Calculated density, formation energy and volume per atom of crystals of space group Pnma that contain oxygen

We calculated the density, formation energy and volume per atom of 17 crystals of space group Pnma that contain oxygen with SevenNet-0, using SevenNet, and the results are given below. The mean atomic mass followed directly from the chemical formula.

| crystal | density (g/cm³) | formation energy (eV/atom) | volume per atom (Å³) | mean atomic mass (u) |
|---|---|---|---|---|
| NaLiO | 2.5 | -1.4892 | 10.2 | 15.3 |
| Ca2SiO4 | 2.9 | -3.1166 | 14.1 | 24.6 |
| Al2SiO5 | 3.1 | -2.9707 | 10.7 | 20.3 |
| AlHO2 | 3.3 | -2.3468 | 7.5 | 15.0 |
| Sr3SiO | 3.9 | -1.3499 | 26.2 | 61.4 |
| MgTiO3 | 3.9 | -2.9150 | 10.1 | 24.0 |
| Ga2SiO5 | 4.4 | -2.2215 | 11.7 | 30.9 |
| In2SiO5 | 5.0 | -2.0307 | 13.9 | 42.2 |
| SrNbO3 | 5.6 | -2.7954 | 13.6 | 45.7 |
| LaScO3 | 5.7 | -3.5817 | 13.6 | 46.4 |
| CdTiO3 | 6.1 | -2.2660 | 11.4 | 41.7 |
| NaTaO3 | 6.9 | -2.6873 | 12.1 | 50.4 |
| In2O3 | 7.2 | -1.4168 | 12.9 | 55.5 |
| CdSnO3 | 7.3 | -1.4521 | 12.7 | 55.8 |
| SrHfO3 | 7.5 | -3.4320 | 13.9 | 62.8 |
| InBiO3 | 8.7 | -1.4125 | 14.3 | 74.4 |
| HfPbO3 | 10.2 | -2.6092 | 14.1 | 86.7 |

Crystals with a higher mean atomic mass mostly had a higher density as well. A counterexample was Sr3SiO compared with CdTiO3. Its mean atomic mass of 61.4 u exceeded the 41.7 u of CdTiO3, but its density of 3.9 g/cm³ was lower than the 6.1 g/cm³ of CdTiO3.

With a volume per atom of 26.2 Å³ against 11.4 Å³, Sr3SiO ended up less dense than CdTiO3 despite its heavier atoms. For density, the extremes were HfPbO3 at 10.2 g/cm³ and NaLiO at 2.5 g/cm³.